Calculated with SevenNet-l3i5 in SevenNet: mean nearest-neighbour distance, density and formation energy of 13 crystals that contain nickel. The formula alone gives the mean atomic mass. It is not an output of the calculations.

```
crystal,structure,mean nearest-neighbour distance (Å),density (g/cm³),mean atomic mass (u),formation energy (eV/atom)
GaNi3C,Pm-3m,2.0428,7.97,51.6,-0.11
Fe2Ni5,C2/m,2.4703,8.75,57.9,-0.08
MnFe2Co8Ni,Cmm2,2.4497,8.51,58.1,0.09
NiGe,zinc blende,2.2851,5.93,65.7,0.24
Fe4Co6NiPt,Fmm2,2.4547,10.05,69.2,-0.09
SrNi2As2,I4/mmm,2.5601,6.54,71.0,-0.68
Ni2Pd2SiGe,P-6,2.4052,8.99,71.8,-0.55
Ni3Sn,I4/mmm,2.5962,9.44,73.7,-0.20
Hf4Ni3P8,P-4m2,2.4392,8.45,75.9,-0.92
HfVNi2,P4/mmm,2.5876,10.16,86.7,-0.27
TiCoNiIr,Pmmm,2.5993,11.61,89.4,-0.48
Hf4Ni7Ge6,Im-3m,2.5097,10.79,91.8,-0.65
Ni2Ir3,C2/m,2.5961,17.54,138.8,0.03
```

The mean nearest-neighbour distance ranges from 2.0428 Å for GaNi3C to 2.5993 Å for TiCoNiIr. Crystals with a higher density mostly have a larger mean nearest-neighbour distance as well. The tendency does not always hold. For Ni2Pd2SiGe, the density is higher than for SrNi2As2 (8.99 g/cm³ against 6.54 g/cm³), and still its mean nearest-neighbour distance is smaller (2.4052 Å against 2.5601 Å).